Results for crystals of space group R3m that contain chlorine: mean nearest-neighbour distance, density and density of states near the Fermi level

This table contains mean nearest-neighbour distance, density and density of states near the Fermi level of 17 crystals of space group R3m that contain chlorine. The values come from PBE calculations run in VASP. The column for mean atomic mass is computed from the formula alone.

| crystal | mean atomic mass (u) | mean nearest-neighbour distance (Å) | density (g/cm³) | DOS within 0.2 eV of the Fermi level (states/eV per atom) |
|---|---|---|---|---|
| BaHfCCl | 90.8 | 2.55 | 7.19 | 0.37 |
| Ni3Sn2PCl | 68.6 | 2.34 | 6.71 | 0.49 |
| Hg2AsCl | 127.9 | 2.67 | 6.57 | 0.16 |
| Hg2PCl | 116.9 | 2.58 | 6.44 | 0.15 |
| Hg2SbCl | 139.6 | 2.82 | 6.43 | 0.19 |
| BaHfGeCl | 106.0 | 2.88 | 6.40 | 0.62 |
| Y2Ni3AsCl | 66.3 | 2.47 | 6.12 | 0.58 |
| Y2Ni3PCl | 60.0 | 2.39 | 5.65 | 0.50 |
| Cd2BiCl | 117.3 | 2.86 | 5.25 | 0.22 |
| Ag2Hg3BrCl4 | 103.9 | 2.69 | 4.92 | 0.63 |
| Cs2IrI3Cl3 | 105.0 | 2.81 | 4.40 | 0.82 |
| MnCdAsCl | 69.4 | 2.54 | 4.17 | 0.40 |
| Cs2RhI3Cl3 | 95.1 | 2.80 | 4.06 | 1.00 |
| K2RuBr3Cl3 | 58.4 | 2.67 | 3.24 | 0.65 |
| K2MoBr3Cl3 | 57.8 | 2.72 | 3.11 | 0.63 |
| K2NbBr3Cl3 | 57.5 | 2.75 | 3.04 | 0.92 |
| Na2MoBr3Cl3 | 54.2 | 2.57 | 2.94 | 0.60 |

A higher density of states near the Fermi level mostly goes with a lower density in this table. BaHfGeCl and MnCdAsCl do not follow this tendency. BaHfGeCl has the higher density of states near the Fermi level (0.62 states/eV per atom against 0.40 states/eV per atom), but its density is higher (6.40 g/cm³ against 4.17 g/cm³). Cs2RhI3Cl3 has the highest density of states near the Fermi level, at 1.00 states/eV per atom. Hg2PCl has the lowest, at 0.15 states/eV per atom. With almost equal density of states near the Fermi level values, 0.62 states/eV per atom for BaHfGeCl and 0.63 states/eV per atom for K2MoBr3Cl3, the two differ clearly in density: 6.40 g/cm³ against 3.11 g/cm³. Going down the group in Hg2PCl 0.15 states/eV per atom, Hg2AsCl 0.16 states/eV per atom, Hg2SbCl 0.19 states/eV per atom, the density of states near the Fermi level becomes larger each time.